Below are 7 crystals that contain nitrogen with their density, formation energy and basal-plane product of resistivity and mean free path. All values come from r2SCAN calculations run in the unnamed plane-wave code.

```
crystal  structure  density (g/cm³)  formation energy (eV/atom)  basal-plane product of resistivity and mean free path (×10⁻¹⁶ Ω m²)
HfWN          P3m1            15.34                      -0.720                                                               13.323
Ta2NbN3      P-62m            12.09                      -1.357                                                               34.448
ZrWN          P3m1            11.47                      -0.692                                                               13.655
TiWN          P3m1            11.25                      -0.853                                                               10.300
NbGaN2        P3m1             6.34                      -0.558                                                               17.031
Ti2VCN2       P3m1             5.53                      -1.458                                                                8.826
Zr2CN          R3m             5.48                      -1.083                                                               17.640
```

Of all entries, Ta2NbN3 reaches the largest basal-plane product of resistivity and mean free path with 34.448 ×10⁻¹⁶ Ω m², while Ti2VCN2 stays at 8.826 ×10⁻¹⁶ Ω m², the smallest value listed. We see no clear link between the basal-plane product of resistivity and mean free path and the formation energy among these crystals. Replacing the element by the next one down its group changes the basal-plane product of resistivity and mean free path in both directions: TiWN 10.300 ×10⁻¹⁶ Ω m², ZrWN 13.655 ×10⁻¹⁶ Ω m², HfWN 13.323 ×10⁻¹⁶ Ω m².